Here are 15 crystals that contain niobium with their volume per atom and density. These values come from PBE calculations run in CP2K 2026.2.

```
crystal             volume per atom (Å³)  density (g/cm³)
NbAlNiCu (P4mm)                    13.72            7.328
KNbF6 (P4_2/mcm)                   17.89            2.854
Hf2Ta2NbC5 (R-3m)                  11.57           12.514
HfNbNi2 (P4/mmm)                   15.28           10.562
TiNbSn2O6 (P4/mmm)                 12.98            6.068
NbSiC2 (P3m1)                      12.37            4.866
ZrNb3 (Cmmm)                       19.19            8.003
LuNbTe2 (P-3m1)                    24.57            8.837
Sc2TaNbN4O2 (Amm2)                 16.45            4.560
Nb2MoCN2 (P3m1)                    10.79            8.251
Li4NbSbO6 (C2)                     11.12            4.212
TiNb (Cmmm)                        17.60            6.641
YNb (CsCl type)                    23.61            6.394
TaNbO5 (I4mm)                      18.99            4.420
TaNb3As2N2 (Pmm2)                  14.41            9.186
```

For these crystals, knowing the density doesn't tell you much about the volume per atom. It helps to keep one relation in mind: density equals mean atomic mass over volume per atom. In units of u and Å³, a factor of 1.6605 converts the result to g/cm³. The highest density in the table belongs to Hf2Ta2NbC5 (12.514 g/cm³). The lowest belongs to KNbF6 (2.854 g/cm³).

One thing to watch: PBE tends to give slightly larger volumes than measured, and therefore slightly lower densities.